**Maximum shift of a host atom and outward shift of the neighbours of zirconium vacancies, calculated values**

The following table gives maximum shift of a host atom and outward shift of the neighbours for 14 zirconium vacancies. The values were obtained from PBEsol calculations performed with the unnamed plane-wave code.

```
crystal,crystal structure,defect,max. shift of a host atom (Å),mean outward shift of neighbours (Å)
ZrTa2C3,P-3m1,"Zr vacancy, cell of 23 atoms",0.07,0.05
Zr5S8,R-3m,"Zr vacancy (site 2 of 3), cell of 25 atoms",0.07,0.00
Zr2Hf3N5,R-3m,"Zr vacancy, cell of 29 atoms",0.08,0.07
ZrHf2C3,P-3m1,"Zr vacancy, cell of 23 atoms",0.09,0.09
ZrTaC2,C2/m,"Zr vacancy, cell of 31 atoms",0.09,0.05
ZrTiN2,P4/mmm,"Zr vacancy, cell of 31 atoms",0.11,0.00
Zr4CN3,C2/m,"Zr vacancy (next to 2 C and 4 N), cell of 31 atoms",0.13,0.09
ZrAl3,I4/mmm,"Zr vacancy, cell of 39 atoms",0.14,-0.06
ZrRe2,P6_3/mmc,"Zr vacancy, cell of 35 atoms",0.17,-0.04
ZrSi4GeN8,C2/m,"Zr vacancy, cell of 55 atoms",0.19,-0.05
ZrTaTe2Se2,P2/m,"Zr vacancy, cell of 23 atoms",0.23,-0.14
ZrO2,I4_1/amd,"Zr vacancy, cell of 29 atoms",0.36,0.21
Zr2Ti3,Cm,"Zr vacancy (next to 6 Ti and 6 Zr), cell of 29 atoms",0.78,-0.08
Zr3HfS8,P1,"Zr vacancy (site 1 of 3), cell of 23 atoms",1.21,0.19
```

No clear relation between outward shift of the neighbours and maximum shift of a host atom is evident in this table.